Computed formation energy and lattice parameter a of crystals of space group P-6m2 that contain nitrogen

The table gives formation energy and lattice parameter a of 12 crystals of space group P-6m2 that contain nitrogen. These are calculated values, obtained with r2SCAN+rVV10 in the unnamed plane-wave code.

<table>
<tr><th>crystal</th><th>formation energy (eV/atom)</th><th>a (Å)</th></tr>
<tr><td>Sc5AlN6</td><td>-1.97</td><td>3.6587</td></tr>
<tr><td>HfGaN2F</td><td>-1.43</td><td>3.3795</td></tr>
<tr><td>ZrMo3N4</td><td>-0.76</td><td>2.9054</td></tr>
<tr><td>Al2BrN</td><td>-0.62</td><td>3.1801</td></tr>
<tr><td>Ga2BrN</td><td>-0.27</td><td>3.2771</td></tr>
<tr><td>Ga2IN</td><td>-0.02</td><td>3.2678</td></tr>
<tr><td>In2IN</td><td>0.03</td><td>3.6663</td></tr>
<tr><td>B2PN</td><td>0.11</td><td>2.9098</td></tr>
<tr><td>ZnSiN2</td><td>0.29</td><td>3.1196</td></tr>
<tr><td>ZnGeN2</td><td>0.62</td><td>3.2254</td></tr>
<tr><td>B2AsN</td><td>0.63</td><td>3.0302</td></tr>
<tr><td>ZnSnN2</td><td>0.68</td><td>3.4285</td></tr>
</table>

There is no clear trend between the formation energy and the lattice parameter a here. In2IN has the largest lattice parameter a in the table, at 3.6663 Å. ZrMo3N4 has the smallest, at 2.9054 Å.